**Density of states near the Fermi level, maximum atomic spin moment and surface energy of films with (001) faces**

The table below gives the density of states near the Fermi level, maximum atomic spin moment and surface energy of 13 films with (001) faces, calculated with PBE in Quantum ESPRESSO 7.5.

| crystal | crystal structure | film | DOS within 0.2 eV of the Fermi level (states/eV per atom) | max. spin moment of an atom (μB) | surface energy (J/m²) |
|---|---|---|---|---|---|
| Fe2Ni(001) | I4/mmm | 22.2 Å | 0.861 | 2.850 | 2.51 |
| Fe(001) | bcc | 14.2 Å | 1.093 | 2.969 | 2.48 |
| Cr3S4(001) | C2/m | 16.2 Å | 0.397 | 2.780 | 1.22 |
| Mn2Ru3(001) | Immm | 19.9 Å | 1.237 | 2.179 | 2.71 |
| LiFeO2(001) | I4_1/amd | 8.4 Å | 0.437 | 3.353 | 0.47 |
| VO2(001) | C2/m | 18.5 Å | 0.434 | 0.895 | 0.36 |
| MnP(001) | Pnma | 5.9 Å | 0.824 | 2.288 | 1.95 |
| Ti3Al2Cu(001) | P2/m | 13.6 Å | 0.925 | 0.631 | 1.74 |
| Co3Cu2(001) | Immm | 19.0 Å | 1.007 | 1.763 | 1.73 |
| Co4Ir(001) | C2/m | 10.7 Å | 1.302 | 1.933 | 2.62 |
| AlCo2Cu2(001) | I4/mmm | 14.6 Å | 1.132 | 0.951 | 1.54 |
| FeCoNi(001) | P2/m | 12.2 Å | 0.921 | 2.882 | 2.36 |
| MnNi2Ge2(001) | Cmcm | 9.9 Å | 0.610 | 3.219 | 0.83 |

There is a general tendency for the density of states near the Fermi level to be higher where the surface energy is higher, although the pattern is not strict. Fe2Ni(001) and AlCo2Cu2(001) illustrate an exception: the surface energy of Fe2Ni(001) (2.51 J/m²) is higher than that of AlCo2Cu2(001) (1.54 J/m²), but the density of states near the Fermi level of Fe2Ni(001) (0.861 states/eV per atom) is lower than that of AlCo2Cu2(001) (1.132 states/eV per atom). In terms of surface energy, Mn2Ru3(001) (2.71 J/m²) and VO2(001) (0.36 J/m²) mark the two ends of the range.